# Computed bulk moduli of some crystals of two elements

The table below lists the bulk moduli of 19 crystals of two elements, as calculated with EAM in LAMMPS. The mean atomic mass is not a result of the calculations. It follows directly from the chemical formula.

```
crystal   structure  mean atomic mass (u)  bulk modulus (GPa)
CoW       CsCl type                 121.4                 261
PtMo3         Pm-3n                 120.7                 260
Cu3Au2         C2/m                 116.9                 211
Fe3Ni    Cu3Au type                  56.6                 207
CoPd8        I4/mmm                 101.1                 201
CoMo      CsCl type                  77.4                 186
AgPt      NiAs type                 151.5                 183
Co5Pd         P-6m2                  66.8                 181
CuAu7         Fm-3m                 180.3                 165
Cu3Pt    Cu3Au type                  96.4                 163
Ni3Pd          R-3m                  70.6                 152
Cu5Pt          C2/m                  85.5                 141
CuAg           P3m1                  85.7                 139
Al4Ni3         C2/m                  40.6                 135
Fe3Au    Cu3Au type                  91.1                 131
Al5Cu          Pmmn                  33.1                 120
Zr2Ti3           Cm                  65.2                 101
Al7Ni          Cmmm                  30.9                  88
Al5Ag2         R-3m                  50.1                  87
```

Looking down the column for bulk modulus, we find the highest value for CoW (261 GPa) and the lowest for Al5Ag2 (87 GPa). Crystals with a higher bulk modulus mostly have a higher mean atomic mass as well. An exception is Fe3Ni: its bulk modulus is higher than that of Fe3Au (207 GPa against 131 GPa), yet its mean atomic mass is lower (56.6 u against 91.1 u). A similar departure is seen with Cu3Au2 and CuAu7. The bulk modulus of Cu3Au2 is higher than that of CuAu7, 211 GPa against 165 GPa, but its mean atomic mass, 116.9 u, is lower than that of CuAu7, which is 180.3 u. AgPt and Co5Pd have nearly the same bulk modulus (183 GPa and 181 GPa), but clearly different mean atomic mass (151.5 u and 66.8 u).